Here we look at 9 selenium vacancies in crystals that contain selenium. For each one, the defect formation energy and density of states near the Fermi level were calculated with rev-vdW-DF2, using VASP.

| crystal | crystal structure | defect | defect formation energy (eV) | DOS within 0.4 eV of the Fermi level (states/eV per atom) |
|---|---|---|---|---|
| TaMoTe2Se2 | P3m1 | Se vacancy (next to 3 Mo), cell of 23 atoms | 3.466 | 0.572 |
| NiTeSe | P3m1 | Se vacancy, cell of 26 atoms | 1.349 | 0.542 |
| NbMoSe4 | P-6m2 | Se vacancy (next to 3 Mo), cell of 23 atoms | 3.288 | 0.520 |
| TaMoSe4 | P-6m2 | Se vacancy (next to 3 Mo), cell of 23 atoms | 3.301 | 0.489 |
| TiMoSe2S2 | P3m1 | Se vacancy (next to 3 Mo), cell of 23 atoms | 3.142 | 0.441 |
| PtTeSe | P-3m1 | Se vacancy, cell of 23 atoms | 1.720 | 0.388 |
| Hf3Te3Se2S | P3m1 | Se vacancy (site 1 of 2), cell of 35 atoms | 4.020 | 0.363 |
| NbWTe2Se2 | P3m1 | Se vacancy (next to 3 Nb), cell of 23 atoms | 2.683 | 0.305 |
| NbW3Se6S2 | P3m1 | Se vacancy (site 5 of 6), cell of 35 atoms | 3.213 | 0.280 |

If you compare the defect formation energy with the density of states near the Fermi level, you will not find any clear pattern here.